For 9 crystals of space group I4_1/amd that contain oxygen, formation energy, refractive index, birefringence and maximum zone-centre phonon frequency without LO shift were calculated with PBEsol using VASP. The results are listed below.

| crystal | formation energy (eV/atom) | long-wavelength refractive index | birefringence, extraordinary less ordinary index | max. phonon at Γ, no LO shift (cm⁻¹) |
|---|---|---|---|---|
| NaReO4 | -1.74 | 1.586 | 0.0164 | 993 |
| CsReO4 | -1.86 | 1.633 | -0.0046 | 977 |
| MgMoO4 | -2.30 | 1.896 | 0.0465 | 945 |
| KScO2 | -2.51 | 2.083 | 0.0657 | 530 |
| NbBO4 | -2.72 | 2.433 | -0.0288 | 976 |
| ScPO4 | -3.03 | 1.960 | 0.1398 | 1055 |
| LaPO4 | -3.12 | 1.850 | 0.1167 | 998 |
| YPO4 | -3.16 | 1.830 | 0.1107 | 1031 |
| HfTiO4 | -3.31 | 2.240 | 0.2046 | 915 |

Formation energy and birefringence tend to move in opposite directions: where formation energy is higher, birefringence is usually lower. The tendency does not hold for NaReO4 and NbBO4. With formation energy values of -1.74 eV/atom and -2.72 eV/atom, the birefringence of NaReO4 is higher: 0.0164 against -0.0288.